For 17 crystals that contain gallium, band gaps were calculated with DD-RSH-CAM in VASP 6.6.1. The table sums up what came out. The crystal structures had been relaxed beforehand with r2SCAN. The average atomic mass needs no calculation of this kind, since the formula fixes it.

\begin{tabular}{lrr}
\hline
crystal & band gap (eV) & mean atomic mass (u) \\
\hline
AlGa3Sb4 (Amm2) & 0.8 & 90 \\
GaCuTe2 (I-42d) & 1.5 & 97 \\
GaIn3P4 (P-43m) & 1.5 & 67 \\
Al2GaP2N (Imm2) & 1.6 & 33 \\
Ga3InP4 (P-43m) & 2.1 & 56 \\
Al3Ga3AsP5 (P3m1) & 2.1 & 43 \\
Al2GaInP4 (Amm2) & 2.2 & 45 \\
Ga4AsP3 (R3m) & 2.2 & 56 \\
GaInTeS2 (Cc) & 3.0 & 75 \\
GaInCdO4 (R3m) & 3.0 & 52 \\
Ga2TeS2 (I4\_1md) & 3.5 & 66 \\
Ga2S3 (Cc) & 3.5 & 47 \\
LiGaO2 (R3m) & 4.3 & 27 \\
Ga2O3 (R3m) & 5.0 & 37 \\
Li3Al2GaO6 (Cm) & 5.3 & 20 \\
Nb2GaInO8 (P2) & 5.7 & 42 \\
AlGaO3 (R3c) & 7.5 & 29 \\
\hline
\end{tabular}

In most cases a higher mean atomic mass goes along with a smaller band gap. Ga2TeS2 goes against this: its mean atomic mass is higher than that of Al2GaP2N (66 u against 33 u), yet its band gap is larger (3.5 eV against 1.6 eV).

The same kind of exception shows up for GaInTeS2 and Al3Ga3AsP5. Although GaInTeS2 has the higher mean atomic mass of the two (75 u vs. 43 u), its band gap of 3.0 eV is larger than the 2.1 eV of Al3Ga3AsP5. For band gap, the range runs from 0.8 eV for AlGa3Sb4 up to 7.5 eV for AlGaO3.